For 9 crystals of three elements we give the effective electron mass and longitudinal speed of sound. All values were computed with LDA using VASP.

```
crystal          electron mass (mₑ)  longitudinal speed of sound (km/s)
InAlSb2 (P-4m2)                0.04                                4.07
Cu5AgCl6 (P3m1)                0.20                                4.12
AlInO3 (R3c)                   0.31                                7.31
TeSeO6 (R-3)                   0.41                                6.82
SiSn3C4 (P-43m)                0.47                                6.89
SnSiO4 (Pc)                    0.57                                4.21
CuSbCl4 (P2/m)                 0.64                                3.67
AlCuO2 (R-3m)                  0.73                                7.71
ZrHf3O8 (P2/m)                 0.84                                6.65
```

No consistent trend connects the longitudinal speed of sound with the effective electron mass in the table. For the 5 crystals that contain oxygen, the mean effective electron mass is 0.57 mₑ. The remaining crystals give 0.34 mₑ. ZrHf3O8 has the largest effective electron mass in the table (0.84 mₑ) and InAlSb2 the smallest (0.04 mₑ).